Results for crystals of space group R-3c: effective hole mass and minimum direct gap

The effective hole mass and minimum direct gap in this table rest on calculations with GLLB-SC in GPAW 26.7.0 and cover 7 crystals of space group R-3c. The geometries rest on a prior relaxation with PBEsol, a different method from the one used for the values. Unlike the other columns, the mean atomic mass follows directly from the formula, not from the calculations.

```
crystal  hole mass (mₑ)  minimum direct gap (eV)  mean atomic mass (u)
AlBO3             1.451                     10.1                 17.16
Al2O3             1.076                      9.6                 20.39
MgCO3             3.401                      8.9                 16.86
CdCO3             1.651                      6.0                 34.48
InBO3             1.658                      5.7                 34.73
AgNO3             2.371                      3.3                 33.97
IrF3              2.961                      2.4                 62.30
```

The minimum direct gap ranges from 2.4 eV for IrF3 to 10.1 eV for AlBO3. The minimum direct gap and the mean atomic mass mostly run in opposite directions: a larger minimum direct gap usually comes with a lower mean atomic mass. One exception involves AlBO3 and MgCO3. The minimum direct gap of AlBO3 (10.1 eV) exceeds that of MgCO3 (8.9 eV), while its mean atomic mass (17.16 u) is higher than that of MgCO3 (16.86 u).